**Crystals that contain beryllium and their calculated formation energy, density and volume per atom**

Listed below are the formation energy, density and volume per atom of 13 crystals that contain beryllium. The numbers come from calculations with SevenNet-0+D3(BJ) as the method and SevenNet 0.13.0 as the code.

\begin{tabular}{lrrrr}
\hline
crystal & structure & formation energy (eV/atom) & density (g/cm³) & volume per atom (Å³) \\
\hline
ZnBe2Cd3Te6 & P1 & -0.3311 & 5.73 & 28.6 \\
ZnBeCdTe3 & P3m1 & -0.3097 & 5.65 & 27.9 \\
Zn2BeCdTe2Se2 & Cmm2 & -0.4840 & 5.52 & 25.0 \\
ZnBe2Cd3Se6 & P1 & -0.6180 & 5.34 & 23.2 \\
ZnBe2Cd3S6 & P1 & -0.8179 & 4.27 & 19.9 \\
Be4CdSe5 & I-4m2 & -0.7093 & 4.80 & 18.8 \\
Be2HgSeS2 & Imm2 & -0.7009 & 5.61 & 17.9 \\
ZnBe2Cd3O6 & P1 & -1.5945 & 5.97 & 12.0 \\
Be2SiSnN4 & Ama2 & -0.8198 & 4.78 & 9.6 \\
Be2SiSnN4 & Aem2 & -0.8430 & 4.81 & 9.5 \\
ZnBe5O6 & Cm & -2.5241 & 3.74 & 7.6 \\
BeO & P4\_2/mnm & -2.7876 & 2.94 & 7.1 \\
BeO & zinc blende & -2.8034 & 3.04 & 6.8 \\
\hline
\end{tabular}

- No crystal here exceeds ZnBe2Cd3Te6 in volume per atom, which reaches 28.6 Å³, and none falls below BeO (zinc blende), which comes to 6.8 Å³.
- The formation energy and the volume per atom move mostly in the same direction: a higher formation energy usually goes with a larger volume per atom.
- Compare Be2HgSeS2 with ZnBe2Cd3S6: although Be2HgSeS2 has the higher formation energy, −0.7009 eV/atom as opposed to −0.8179 eV/atom, its volume per atom (17.9 Å³) is smaller than that of ZnBe2Cd3S6 (19.9 Å³).